### Table of surface energy, work function and density of states near the Fermi level: films with (010) faces

This table holds the surface energy, work function and density of states near the Fermi level of 10 films with (010) faces. All values were computed in GPAW 26.7.0 at the PBE level.

| crystal | crystal structure | film | surface energy (J/m²) | work function (eV) | DOS within 0.2 eV of the Fermi level (states/eV per atom) |
|---|---|---|---|---|---|
| WMoSi4(010) | P2_1/m | 6.8 Å | 2.23 | 4.269 | 0.642 |
| Nb2WMo(010) | Cmm2 | 6.9 Å | 2.69 | 4.624 | 1.114 |
| TiTa3(010) | Cmmm | 4.7 Å | 2.22 | 4.502 | 1.838 |
| MoSiGe(010) | Cmmm | 8.1 Å | 1.60 | 4.355 | 0.454 |
| CoNiAs2(010) | Pnnm | 12.5 Å | 0.83 | 4.876 | 0.612 |
| CuAu(010) | C2/m | 5.5 Å | 1.05 | 4.673 | 0.271 |
| TaW(010) | Cmmm | 9.2 Å | 2.71 | 4.755 | 0.831 |
| W3Si4Ge2(010) | C2/m | 4.6 Å | 1.95 | 4.554 | 0.762 |
| TiW2(010) | Cmmm | 20.2 Å | 2.65 | 4.546 | 1.027 |
| PtIrGe2(010) | Pmc2_1 | 12.5 Å | 1.59 | 4.778 | 0.230 |

The density of states near the Fermi level ranges from 0.230 states/eV per atom for PtIrGe2(010) up to 1.838 states/eV per atom for TiTa3(010). Sorting by density of states near the Fermi level roughly sorts by surface energy as well, in the same direction. Compare TiTa3(010) and TaW(010): the density of states near the Fermi level is 1.838 states/eV per atom for TiTa3(010) and 0.831 states/eV per atom for TaW(010), while the surface energy is 2.22 J/m² and 2.71 J/m². So here the higher density of states near the Fermi level goes with the lower surface energy. A further case is CoNiAs2(010) compared with PtIrGe2(010). Although CoNiAs2(010) has the higher density of states near the Fermi level of the two, at 0.612 states/eV per atom against 0.230 states/eV per atom, it shows the lower surface energy, 0.83 J/m² against 1.59 J/m².